### Worked example: ionisation energy and surface energy of films that contain gallium

In this exercise we work with 9 films that contain gallium, whose ionisation energy and surface energy were computed at the PBE level in VASP.

```
crystal,crystal structure,film,ionisation energy (eV),surface energy (J/m²)
LiGaO2(110),P4/mmm,8.5 Å,5.7,0.18
AlGaSe3(010),Cc,6.8 Å,5.7,0.10
Al2Ga2InAs2P3(010),Cm,6.0 Å,5.3,0.71
Al2Ga3As3P2(100),Imm2,8.0 Å,5.3,0.68
Ga3AlAs4(010),Cm,8.1 Å,5.3,0.51
ScAl2GaN4(010),Cm,8.1 Å,5.0,1.55
AlGa2SbAs2(100),Imm2,6.3 Å,4.8,0.58
Sc2GaN3(010),Immm,6.8 Å,4.1,0.95
NbGaC2(10-10),P6_3mc,11.9 Å,3.5,1.58
```

- Similar surface energy does not guarantee similar ionisation energy, as ScAl2GaN4(010) (1.55 J/m², 5.0 eV) and NbGaC2(10-10) (1.58 J/m², 3.5 eV) show.
- If the rows are compared pairwise, the one with the higher surface energy usually has the lower ionisation energy.
- Against the tendency, Al2Ga2InAs2P3(010) combines a higher surface energy than AlGa2SbAs2(100) (0.71 J/m² against 0.58 J/m²) with an ionisation energy that is higher (5.3 eV against 4.8 eV).